Calculated maximum atomic spin moment, gap between filled and empty levels and change in volume per atom for tungsten-doped crystals that contain oxygen

The table below lists the maximum atomic spin moment, gap between filled and empty levels and change in volume per atom of 14 tungsten-doped crystals that contain oxygen, calculated with PBEsol in VASP.

| crystal | crystal structure | defect | max. spin moment of an atom (μB) | gap between filled and empty levels (eV) | change in volume (%) |
|---|---|---|---|---|---|
| Ba3Mn2O8 | R-3m | W-doped, cell of 26 atoms | 1.99 | 0.0 | 3.1 |
| LiV2O5 | Pnma | W-doped, cell of 32 atoms | 1.25 | 0.0 | 0.4 |
| LuTaO4 | C2/c | W-doped, cell of 24 atoms | 0.69 | 0.1 | 0.0 |
| LuYTa2O8 | C2 | W-doped, cell of 24 atoms | 0.69 | 0.1 | -0.1 |
| YTaO4 | P2/c | W-doped, cell of 24 atoms | 0.68 | 0.2 | -0.1 |
| CaZrTa2O8 | C2 | W-doped, cell of 24 atoms | 0.67 | 0.0 | 0.0 |
| LaYTa2O8 | P2 | W-doped, cell of 24 atoms | 0.67 | 0.1 | -0.3 |
| YScTa2O8 | P2 | W-doped, cell of 24 atoms | 0.66 | 0.1 | -1.1 |
| YNbO4 | P2/c | W-doped, cell of 24 atoms | 0.62 | 0.1 | 0.1 |
| Ba2TaBiO6 | R-3 | W-doped, cell of 40 atoms | 0.57 | 0.0 | -0.3 |
| CsReO4 | I4_1/amd | W-doped, cell of 24 atoms | 0.20 | 0.0 | 0.5 |
| LiIO3 | P6_3 | W-doped, cell of 30 atoms | 0.17 | 0.0 | -4.3 |
| AgReO4 | I4_1/a | W-doped, cell of 24 atoms | 0.15 | 0.0 | -2.8 |
| NaNO2 | Imm2 | W-doped, cell of 32 atoms | 0.10 | 0.1 | -7.0 |

At 1.99 μB, the maximum atomic spin moment of W-doped Ba3Mn2O8 is the largest listed, whereas that of W-doped NaNO2, at 0.10 μB, is the smallest. Sorting the table by maximum atomic spin moment shows the change in volume per atom changing in the same direction in most cases, if not in all. Not every pair follows it, however. For W-doped LuYTa2O8 the maximum atomic spin moment is 0.69 μB and for W-doped CsReO4 it is 0.20 μB, so W-doped LuYTa2O8 has the larger maximum atomic spin moment, but its change in volume per atom of -0.1 % is smaller than the 0.5 % found for W-doped CsReO4.